Here are calculated values for 11 carbon vacancies in crystals that contain nitrogen, covering maximum shift of a host atom, outward shift of the neighbours and density of states near the Fermi level, obtained with r2SCAN using VASP 6.6.1.

| crystal | crystal structure | defect | max. shift of a host atom (Å) | mean outward shift of neighbours (Å) | DOS within 0.4 eV of the Fermi level (states/eV per atom) |
|---|---|---|---|---|---|
| Ti2NbCN2 | P3m1 | C vacancy, cell of 23 atoms | 0.08 | 0.1 | 0.422 |
| Ta6C2N | P312 | C vacancy (site 1 of 2), cell of 26 atoms | 0.03 | 0.0 | 0.407 |
| TaMoCN | P-6m2 | C vacancy, cell of 31 atoms | 0.14 | 0.1 | 0.396 |
| ZrNbCN | R3m | C vacancy, cell of 27 atoms | 0.13 | 0.1 | 0.361 |
| HfTi2CN2 | P-3m1 | C vacancy, cell of 23 atoms | 0.10 | 0.1 | 0.334 |
| Hf2NbCN2 | P3m1 | C vacancy, cell of 23 atoms | 0.07 | 0.1 | 0.308 |
| ZrTiCN | R3m | C vacancy, cell of 27 atoms | 0.15 | 0.1 | 0.304 |
| HfTiCN | I-4m2 | C vacancy (next to 2 Hf and 4 Ti), cell of 31 atoms | 0.13 | 0.1 | 0.296 |
| Hf4CN3 | Cmmm | C vacancy, cell of 31 atoms | 0.05 | 0.0 | 0.271 |
| ZrHf2CN2 | Imm2 | C vacancy, cell of 29 atoms | 0.09 | 0.1 | 0.265 |
| ZrHfCN | R3m | C vacancy, cell of 27 atoms | 0.10 | 0.1 | 0.254 |

The density of states near the Fermi level is highest for the C vacancy in Ti2NbCN2, at 0.422 states/eV per atom, and lowest for the C vacancy in ZrHfCN, at 0.254 states/eV per atom. Sorting by maximum shift of a host atom tells little about the density of states near the Fermi level here, as the two do not appear to be related. For the 6 crystals that contain hafnium, the mean density of states near the Fermi level is 0.288 states/eV per atom. The rest of the table averages 0.378 states/eV per atom.